Calculated change in volume per atom and distance to the site's neighbours of point defects in crystals that contain gallium

The table below lists the change in volume per atom and distance to the site's neighbours of 14 point defects in crystals that contain gallium, as calculated with r2SCAN in GPAW.

| crystal | crystal structure | defect | change in volume (%) | mean distance to neighbours (Å) |
|---|---|---|---|---|
| Ga2Te5 | I4/m | 25% Zn | -3.160 | 2.661 |
| Ga6SbAs5 | R3 | 20% Si | -0.544 | 2.406 |
| Zr2Ga | I4/mcm | 25% Ge | -0.516 | 2.834 |
| MgGa3 | P6_3/mmc | Al-doped, cell of 24 atoms | -0.330 | 2.913 |
| GaFe3 | Cu3Au type | Zn-doped, cell of 32 atoms | -0.020 | 2.578 |
| LiGa2Ni | Heusler | Cu-doped, cell of 32 atoms | 0.914 | 2.589 |
| Ga2InN3 | I-4m2 | 16.7% C, +2% biaxial strain in the (001) plane | 1.463 | 2.002 |
| GaAs | zinc blende | 12.5% Ge | 1.836 | 2.511 |
| YAlGa4N6 | P3m1 | 16.7% C | 1.882 | 2.037 |
| GaIn2SbAs2 | P3m1 | 25% Sn | 2.254 | 2.668 |
| GaSb | wurtzite | 25% Te | 3.170 | 2.704 |
| GaInSb2 | Cm | 16.7% Te | 3.224 | 2.846 |
| Ga5Pd | I4/mcm | In-doped, cell of 24 atoms | 4.879 | 2.842 |
| Zn2GaCuS4 | I-42m | 12.5% Br | 5.357 | 2.620 |

Of the crystals in the table, Al-doped MgGa3 has the largest distance to the site's neighbours, at 2.913 Å, and Ga2InN3 with 16.7% C has the smallest, at 2.002 Å. The values of change in volume per atom do not follow those of distance to the site's neighbours in any recognizable pattern here.